In the table that follows, each of 7 point defects in crystals that contain lithium is listed with its maximum gap near the Fermi level and maximum atomic spin moment, as calculated in SIESTA 5.4.2 with PW91. Before these calculations, the structures were relaxed with PBE, a different method.

```
crystal     crystal structure                                      defect  max. gap near the Fermi level (eV)  max. spin moment of an atom (μB)
Li2AlGaO4              C222_1                  Sn-doped, cell of 32 atoms                                 2.6                             0.259
Li2MgMn3O8               R-3m                  Fe-doped, cell of 28 atoms                                 0.4                             2.815
LiNbO3                    R3c         Nb-on-Li antisite, cell of 40 atoms                                 2.4                             0.737
LiH                 rock salt                  Co-doped, cell of 54 atoms                                 1.1                             1.458
Li2TaNbO6                  R3  Li vacancy (site 2 of 2), cell of 39 atoms                                 3.1                             0.127
Li2HfWO6                   R3                  Sc-doped, cell of 40 atoms                                 2.8                             0.138
KNaLi2Se2                P4mm                  Sb-doped, cell of 24 atoms                                 1.1                             0.587
```

The maximum atomic spin moment and the maximum gap near the Fermi level tend to move in opposite directions: where the maximum atomic spin moment is larger, the maximum gap near the Fermi level is usually smaller. One exception is the Nb-on-Li antisite in LiNbO3 compared with Sb-doped KNaLi2Se2. Its maximum atomic spin moment of 0.737 μB exceeds the 0.587 μB of Sb-doped KNaLi2Se2, while its maximum gap near the Fermi level of 2.4 eV is larger than the 1.1 eV of Sb-doped KNaLi2Se2.